For 12 crystals of space group Pm-3m that contain carbon, density and mean nearest-neighbour distance were computed. The method was r2SCAN, and the program was VASP. The table shows the results.

```
crystal  density (g/cm³)  mean nearest-neighbour distance (Å)
Lu3InC              10.0                               2.5806
Mg3TeC               4.0                               2.4186
ScAg3C               7.7                               2.3523
Sc4C3N               3.8                               2.3215
Zr3TiC4              6.2                               2.3172
HgPd3C              12.1                               2.2614
TaNb3C4              9.4                               2.2387
LuRu3C              11.7                               2.2262
Ta3MoC4             13.0                               2.2221
Ta4CN3              15.0                               2.2100
Ti4CN3               5.3                               2.1301
V4CN3                6.1                               2.0581
```

The mean nearest-neighbour distance is largest for Lu3InC (2.5806 Å) and smallest for V4CN3 (2.0581 Å). In this table, the mean nearest-neighbour distance does not follow the density in any clear way.